I calculated the maximum zone-centre phonon frequency without LO shift, elastic constant C13, elastic constant C11 and elastic constant C12 of 16 crystals of three elements with PET-OMat-S in UPET 0.3.1, and the table below lists the results.

```
crystal	structure	max. phonon at Γ, no LO shift (cm⁻¹)	C13 (GPa)	C11 (GPa)	C12 (GPa)
TiNb2C	P6_3/mmc	591	85	167.86	232
CrMoC2	P4/mmm	558	118	402.18	203
TiTaN2	P-6m2	683	152	561.46	195
CoPtB2	I-4m2	627	263	369.69	186
Ta3Mo3C4	P3m1	664	171	444.30	158
TiCr4C5	R-3m	702	168	484.16	155
CoNi2Pd	I-4m2	251	136	235.28	143
Ta3NbCo8	P3m1	357	129	372.63	139
HfCr4C5	R-3m	668	169	383.29	138
VNiSi	P-62m	419	145	319.56	124
LaCeH6	R-3m	1025	26	139.06	47
GaAuTe2	P-3m1	124	38	54.48	44
Na2NiCl4	I4_1/amd	263	23	28.19	37
Al2PCl	R-3m	289	36	76.18	34
SiSn2Pb	R3m	295	19	68.61	24
CaPbTe2	R-3m	168	28	61.77	19
```

On the whole the maximum zone-centre phonon frequency without LO shift goes up with the elastic constant C11, with some exceptions. Compare CrMoC2 and LaCeH6. The elastic constant C11 of CrMoC2 is higher (402.18 GPa against 139.06 GPa), and still its maximum zone-centre phonon frequency without LO shift is lower (558 cm⁻¹ against 1025 cm⁻¹). LaCeH6 has the highest maximum zone-centre phonon frequency without LO shift in the table (1025 cm⁻¹), and GaAuTe2 has the lowest maximum zone-centre phonon frequency without LO shift (124 cm⁻¹). Taking only the 5 crystals that contain carbon, I get a mean maximum zone-centre phonon frequency without LO shift of 637 cm⁻¹. The others give 409 cm⁻¹.